Calculated formation energy and volume per atom for crystals of space group P4/mbm

The table lists formation energy and volume per atom for 9 crystals of space group P4/mbm, calculated at the PBE+U level with VASP 6.6.1. Mean atomic masses are taken from the formulas, not from the calculations.

\begin{tabular}{lrrr}
\hline
crystal & formation energy (eV/atom) & mean atomic mass (u) & volume per atom (Å³) \\
\hline
Gd2Au2Pb & -0.75 & 183 & 25.2 \\
Gd2Ag2Pb & -0.34 & 147 & 25.6 \\
Gd2Pd2Pb & -0.79 & 147 & 23.5 \\
Gd2Cu2Pb & -0.33 & 130 & 22.7 \\
Gd2InAg2 & -0.36 & 129 & 25.0 \\
CsRb2MnF5 & -2.86 & 50 & 22.0 \\
BaY2FeO5 & -3.18 & 50 & 14.1 \\
Rb3MnF7 & -2.91 & 40 & 18.4 \\
Rb3CrF7 & -2.96 & 40 & 18.6 \\
\hline
\end{tabular}

In general, the mean atomic mass is higher where the volume per atom is larger. Rb3CrF7 and BaY2FeO5 go against this tendency: Rb3CrF7 has the larger volume per atom (18.6 Å³ against 14.1 Å³), yet its mean atomic mass is lower (40 u against 50 u). Going down the group in Gd2Cu2Pb 22.7 Å³, Gd2Ag2Pb 25.6 Å³, Gd2Au2Pb 25.2 Å³, the volume per atom changes direction along the way. The volumes per atom span 14.1 Å³ (BaY2FeO5) to 25.6 Å³ (Gd2Ag2Pb).